### Calculated mean nearest-neighbour distance, density and formation energy of crystals of space group Amm2 that contain silicon

Below are mean nearest-neighbour distance, density and formation energy of 15 crystals of space group Amm2 that contain silicon, all computed with PBEsol using the unnamed plane-wave code.

```json
[
  {"crystal": "ZrTi2NbSi8", "mean nearest-neighbour distance (Å)": 2.51, "density (g/cm³)": 4.756, "formation energy (eV/atom)": -0.647},
  {"crystal": "Pd3PtSi4", "mean nearest-neighbour distance (Å)": 2.45, "density (g/cm³)": 9.248, "formation energy (eV/atom)": -0.614},
  {"crystal": "ZrTi2VSi8", "mean nearest-neighbour distance (Å)": 2.49, "density (g/cm³)": 4.497, "formation energy (eV/atom)": -0.597},
  {"crystal": "La2InSi", "mean nearest-neighbour distance (Å)": 2.96, "density (g/cm³)": 6.200, "formation energy (eV/atom)": -0.591},
  {"crystal": "ZrTa2NbSi8", "mean nearest-neighbour distance (Å)": 2.52, "density (g/cm³)": 7.074, "formation energy (eV/atom)": -0.488},
  {"crystal": "Hf3WSi8", "mean nearest-neighbour distance (Å)": 2.54, "density (g/cm³)": 8.508, "formation energy (eV/atom)": -0.477},
  {"crystal": "PdRuSi", "mean nearest-neighbour distance (Å)": 2.37, "density (g/cm³)": 9.541, "formation energy (eV/atom)": -0.469},
  {"crystal": "TiMoSi4", "mean nearest-neighbour distance (Å)": 2.49, "density (g/cm³)": 5.127, "formation energy (eV/atom)": -0.428},
  {"crystal": "WMoSi3Ge", "mean nearest-neighbour distance (Å)": 2.60, "density (g/cm³)": 8.821, "formation energy (eV/atom)": -0.410},
  {"crystal": "W4Si7Ge", "mean nearest-neighbour distance (Å)": 2.60, "density (g/cm³)": 10.259, "formation energy (eV/atom)": -0.386},
  {"crystal": "W2SiGe3", "mean nearest-neighbour distance (Å)": 2.65, "density (g/cm³)": 11.697, "formation energy (eV/atom)": -0.117},
  {"crystal": "Au4SiPbAs2P2", "mean nearest-neighbour distance (Å)": 2.38, "density (g/cm³)": 10.117, "formation energy (eV/atom)": 0.104},
  {"crystal": "Au4SiPbSb2P2", "mean nearest-neighbour distance (Å)": 2.42, "density (g/cm³)": 9.652, "formation energy (eV/atom)": 0.173},
  {"crystal": "Au2SiSbP", "mean nearest-neighbour distance (Å)": 2.42, "density (g/cm³)": 9.004, "formation energy (eV/atom)": 0.204},
  {"crystal": "Au4SiPbBi2P2", "mean nearest-neighbour distance (Å)": 2.43, "density (g/cm³)": 10.136, "formation energy (eV/atom)": 0.275}
]
```

Crystals whose density is higher tend to have a higher formation energy as well. One case against the tendency is Pd3PtSi4 versus TiMoSi4: density 9.248 g/cm³ against 5.127 g/cm³, but formation energy −0.614 eV/atom against −0.428 eV/atom, so the formation energy of Pd3PtSi4 is lower. Compared with Au2SiSbP, W4Si7Ge too has a higher density (10.259 g/cm³ to 9.004 g/cm³) and yet a lower formation energy (−0.386 eV/atom to 0.204 eV/atom).